Debye temperature, Young's modulus and formation energy of crystals that contain indium

For this exercise I calculated the Debye temperature, Young's modulus and formation energy of 10 crystals that contain indium with PET-OMat-S, running UPET 0.3.1, and collected the results in the table below. Only the mean atomic mass is not a calculated result here. The formula determines it.

| crystal | structure | elastic Debye temperature (K) | Young's modulus (GPa) | formation energy (eV/atom) | mean atomic mass (u) |
|---|---|---|---|---|---|
| Mg2InAu | Pmm2 | 169.97 | 38.31 | -0.25 | 90.1 |
| ZnIn2Te2Se2 | Fmm2 | 178.21 | 38.70 | -0.49 | 101.2 |
| InSb | wurtzite | 189.44 | 49.76 | -0.11 | 118.3 |
| Al3In5P8 | C2/m | 256.44 | 54.93 | -0.04 | 56.4 |
| AlGa2InS6 | R3 | 311.95 | 68.75 | -0.61 | 47.4 |
| In4Ni5Sn | Cm | 226.92 | 70.29 | -0.03 | 87.1 |
| Ga2InBAs4 | P3m1 | 295.52 | 84.17 | -0.01 | 70.6 |
| AlIn3Ni2 | Cmmm | 268.23 | 86.77 | -0.17 | 81.5 |
| GaIn2SbN2 | Imm2 | 290.23 | 92.30 | 0.07 | 74.9 |
| YSc3InN5 | Cmmm | 669.48 | 294.08 | -1.42 | 40.9 |

Crystals with a higher mean atomic mass mostly have a lower Debye temperature. Among the exceptions I count InSb and Mg2InAu. Here the crystal with the higher mean atomic mass, InSb (118.3 u against 90.1 u), has the higher Debye temperature (189.44 K against 169.97 K). The highest Debye temperature in the table belongs to YSc3InN5 (669.48 K), the lowest to Mg2InAu (169.97 K).